A comparison of mean nearest-neighbour distance and density for crystals that contain sulfur

In the following table I have gathered the mean nearest-neighbour distance and density of 16 crystals that contain sulfur, which were obtained from PET-OMat-S calculations carried out in UPET. The mean atomic mass is included for comparison, and it is obtained from the chemical formula rather than from the calculations.

```
crystal             mean nearest-neighbour distance (Å)  mean atomic mass (u)  density (g/cm³)
ZnSO4 (I-4)                                        1.57                    27            2.804
FeCu3Se2S2 (Cmm2)                                  2.28                    59            4.730
Zn6SeS5 (P3m1)                                     2.37                    53            4.212
Zn4SeS3 (P3m1)                                     2.37                    55            4.308
GaInAg2S4 (I-4)                                    2.40                    66            4.641
ZnHgS2 (P3m1)                                      2.42                    83            5.851
TaCu2AgTe2S2 (P2)                                  2.43                    92            5.878
ZnHgSeS (R3m)                                      2.45                    94            6.207
Sr2InSbS6 (Pmm2)                                   2.57                    60            3.682
CdHgTeS (R3m)                                      2.66                   118            6.237
CaSnS3 (R3m)                                       2.68                    51            3.664
MgGeSnS3 (P3m1)                                    2.72                    52            4.092
Y2Se2S (P-6m2)                                     2.78                    74            4.060
Sn2SeS (Fd-3m)                                     2.96                    87            5.487
La2TeS2 (I4/mmm)                                   3.00                    94            5.072
SnPb3TeSe2S (Pmm2)                                 3.04                   132            7.294
```

There is a tendency in the table for a higher mean atomic mass to go together with a higher density, even if not every crystal fits it. Not all crystals fit this pattern, as the case of Sr2InSbS6 and Zn6SeS5 shows: the mean atomic mass of Sr2InSbS6 is higher (60 u against 53 u), while its density is lower (3.682 g/cm³ against 4.212 g/cm³).

Density is the mean atomic mass divided by the volume per atom, so heavier atoms can be offset by a larger volume. This is what happens for Sr2InSbS6: its volume per atom is 27.25 Å³, compared with 20.75 Å³ for Zn6SeS5, which makes it the less dense of the two even though its atoms are heavier. The mean density of the other crystals is 4.478 g/cm³, while the 4 that contain tellurium reach a mean of 6.120 g/cm³.